Calculations with PET-OMAD-S in UPET gave the elastic constant C11 and shear modulus shown below for 8 crystals that contain sulfur.

```
crystal     structure  C11 (GPa)  shear modulus (GPa)
LiMoS2           R-3m        144                 41.4
Sc2ZnS4        spinel        116                 38.5
SnPb6S7           R-3         87                 25.4
CaPb3Se2S2       R-3m         84                 26.2
Cd4HgS5          P3m1         82                 15.9
Hg2SeS            R3m         78                 14.0
Ga2CdS4           I-4         59                 22.5
Ag6BiPS6           R3         57                  7.8
```

Most crystals with a higher elastic constant C11 also show a higher shear modulus. SnPb6S7 departs from the tendency relative to CaPb3Se2S2: a higher elastic constant C11 (87 GPa against 84 GPa) with a lower shear modulus (25.4 GPa against 26.2 GPa). Of all entries, LiMoS2 has the highest shear modulus (41.4 GPa). The lowest belongs to Ag6BiPS6 (7.8 GPa).